**Maximum atomic spin moment, work function and density of states near the Fermi level for a set of films with (001) faces**

For 8 films with (001) faces, the maximum atomic spin moment, work function and density of states near the Fermi level were calculated with AM05 in SIESTA and collected in the table below. The structures used here had first been relaxed with PBEsol.

```
crystal       crystal structure                    film  max. spin moment of an atom (μB)  work function (eV)  DOS within 0.2 eV of the Fermi level (states/eV per atom)
FeCo(001)                     –  8 Å, Fe at the surface                               2.6               4.643                                                        1.4
CoPt(001)                  Pmma                   4.6 Å                               2.0               5.385                                                        1.2
FeCo3(001)                 C2/c                   6.1 Å                               2.7               4.896                                                        1.0
Sr2VO4(001)              I4/mmm                  12.6 Å                               0.7               1.195                                                        0.4
Fe(001)                     bcc                   9.8 Å                               3.1               3.592                                                        1.2
MnSi(001)                 P2_13                   8.9 Å                               2.8               4.106                                                        0.6
TiCr2S4(001)               C2/m                  15.8 Å                               2.6               4.674                                                        0.6
TiAu2(001)               I4/mmm                   4.2 Å                               0.8               4.775                                                        1.2
```

Of all entries, Fe(001) had the largest maximum atomic spin moment, at 3.1 μB, and Sr2VO4(001) the smallest, at 0.7 μB. The table showed no evident trend linking the maximum atomic spin moment to the density of states near the Fermi level.